**Computed elastic constant C12 and volume per atom for crystals of two elements**

The table lists the elastic constant C12 and volume per atom of 13 crystals of two elements, calculated with rev-vdW-DF2 in VASP.

```
crystal   structure  C12 (GPa)  volume per atom (Å³)
PbSe         P6_3mc         23                31.963
CdSe       P6_3/mmc         59                27.740
TiTe2      P6_3/mmc         27                27.432
TiTe2     CdI2 type         21                26.486
GeSe         P6_3mc         32                24.043
GaP           P-6m2         84                23.298
NiBr2     CdI2 type         25                23.183
ZrS2      CdI2 type         26                22.382
YZn       CsCl type         49                22.326
YGa3     Cu3Au type         44                19.201
BP            P-6m2        111                15.962
AlIr      CsCl type        201                13.582
CoGe          P2_13        120                12.372
```

In general, the elastic constant C12 is lower where the volume per atom is larger. An exception appears when CdSe is compared with NiBr2. With a volume per atom of 27.740 Å³ against 23.183 Å³, CdSe has the larger volume per atom, while its elastic constant C12 (59 GPa) is higher than that of NiBr2 (25 GPa). The 3 crystals that contain selenium have a mean volume per atom of 27.915 Å³. The others have a mean volume per atom of 20.622 Å³.